For 14 crystals that contain nitrogen, we calculated the mean nearest-neighbour distance, elastic constant C44 and elastic constant C13 with PBE, using the unnamed code. The results are collected in the table below.

```
crystal	structure	mean nearest-neighbour distance (Å)	C44 (GPa)	C13 (GPa)
YSc2GaN4	R3m	2.26	80.37	87.0
ScAl2InN4	P3m1	1.97	53.55	101.3
In2CN	R-3m	2.38	67.72	81.4
ScAlIn2N4	P-42m	2.02	83.74	118.7
NbMoN2	P3m1	2.19	226.70	186.3
B2PN	P-4m2	1.74	237.37	108.0
ScGaN2	P3m1	2.01	53.29	106.0
Sc3Ga5N8	P3m1	2.00	51.45	99.3
TaWMoN3	R3	2.20	145.36	216.8
Ca6GaN5	P6_3/mcm	2.24	11.22	24.6
Ge3N4	P6_3/m	1.85	65.67	84.1
Y2Si3N4O3	P-42_1m	1.80	74.70	77.9
HfTiN2	P4/nmm	2.12	129.88	104.5
Zr3Ge3N8	R-3m	2.00	82.86	111.1
```

In most cases, the crystal with the higher elastic constant C13 also has the higher elastic constant C44. Compare ScGaN2 and YSc2GaN4: ScGaN2 has a higher elastic constant C13, 106.0 GPa against 87.0 GPa, and still its elastic constant C44 of 53.29 GPa is lower than the 80.37 GPa of YSc2GaN4.

Likewise, Sc3Ga5N8 has a higher elastic constant C13 than Y2Si3N4O3, at 99.3 GPa compared with 77.9 GPa, and still its elastic constant C44 is lower, with 51.45 GPa for Sc3Ga5N8 against 74.70 GPa for Y2Si3N4O3. The highest elastic constant C13 belongs to TaWMoN3, at 216.8 GPa. The lowest belongs to Ca6GaN5, at 24.6 GPa. With 108.0 GPa and 106.0 GPa, B2PN and ScGaN2 are nearly equal in elastic constant C13, yet the elastic constant C44 is 237.37 GPa for B2PN and 53.29 GPa for ScGaN2.